The table below lists the volume per atom, elastic constant C12 and band gap of 8 crystals of three elements. All values were calculated with rev-vdW-DF2 in CP2K 2026.2.

| crystal | structure | volume per atom (Å³) | C12 (GPa) | band gap (eV) |
|---|---|---|---|---|
| Sc3GaSi | Pm-3m | 24.146 | 3.76 | 0.0 |
| MoSeS | P3m1 | 19.349 | 5.71 | 0.0 |
| SrAl2Te4 | I422 | 33.364 | 22.40 | 1.6 |
| In3AsP2 | I-4m2 | 27.409 | 26.19 | 0.0 |
| ZnCd3Te4 | P3m1 | 34.476 | 31.17 | 0.4 |
| Zn2SeS | P-4m2 | 21.686 | 31.20 | 1.3 |
| Hg2TeSe | R3m | 33.782 | 31.70 | 0.0 |
| Sc3GaC | Pm-3m | 17.687 | 37.32 | 0.0 |

Among these crystals, the elastic constant C12 is highest for Sc3GaC, where it reaches 37.32 GPa. It is lowest for Sc3GaSi, at 3.76 GPa. In this table, the volume per atom and the elastic constant C12 do not seem to be related in any clear way.